Crystals that contain tantalum: density of states near the Fermi level, density and volume per atom

The density of states near the Fermi level, density and volume per atom in the following table were computed in VASP 6.6.1 with r2SCAN, for 9 crystals that contain tantalum.

```
crystal            DOS within 0.2 eV of the Fermi level (states/eV per atom)  density (g/cm³)  volume per atom (Å³)
Ti2Ta3C5 (I4/mmm)                                                       0.29           10.735                  10.8
Ta3NbC4 (Cmmm)                                                          0.31           12.701                  11.2
TaNi2 (I4/mmm)                                                          0.39           12.773                  12.9
TiTaN2 (P4/mmm)                                                         0.42           10.502                  10.2
TiTa2NbN4 (P2/m)                                                        0.43           11.114                  10.4
TaVN (P4/nmm)                                                           0.46           11.753                  11.6
TaPt3 (Pmmn)                                                            0.51           20.333                  15.6
TiTaNb2Co4 (Amm2)                                                       0.81            9.919                  13.6
Ta5Nb (P2/m)                                                            1.25           15.256                  18.1
```

The density of states near the Fermi level ranges from 0.29 states/eV per atom for Ti2Ta3C5 to 1.25 states/eV per atom for Ta5Nb. Looking down the columns, the crystals with the higher density of states near the Fermi level usually also have the larger volume per atom. TiTaN2 and Ti2Ta3C5 go against this. The density of states near the Fermi level of TiTaN2 is higher (0.42 states/eV per atom against 0.29 states/eV per atom), but its volume per atom is smaller than that of Ti2Ta3C5 (10.2 Å³ against 10.8 Å³). The 4 crystals that contain niobium have a mean density of states near the Fermi level of 0.70 states/eV per atom, the others one of 0.41 states/eV per atom.